### Computed electron affinity and ionisation energy for films with (110) faces

Below are 7 films with (110) faces with their electron affinity and ionisation energy. All values were calculated with optB86b-vdW in VASP. These calculations start from structures relaxed earlier with r2SCAN.

```
crystal       crystal structure             film  electron affinity (eV)  ionisation energy (eV)
PbO2(110)                rutile           10.6 Å                   7.311                   7.369
Ge2N2O(110)              Cmc2_1           19.7 Å                   4.503                   6.701
InAgSe2(110)              I-42d           13.1 Å                   4.910                   5.693
ZnTe(110)           zinc blende           17.1 Å                   3.814                   5.259
PaYO4(110)             I4_1/amd            7.5 Å                   2.211                   5.110
InAs(110)           zinc blende           12.9 Å                   4.476                   4.966
Ge(110)                    Ia-3  9.8 Å, H-capped                   4.361                   4.392
```

The table suggests that the ionisation energy tends to be higher in crystals whose electron affinity is larger, at least as a rule. The trend breaks down for InAs(110) and ZnTe(110). Although InAs(110) has the larger electron affinity of the two (4.476 eV and 3.814 eV), its ionisation energy is lower than that of ZnTe(110) (4.966 eV and 5.259 eV).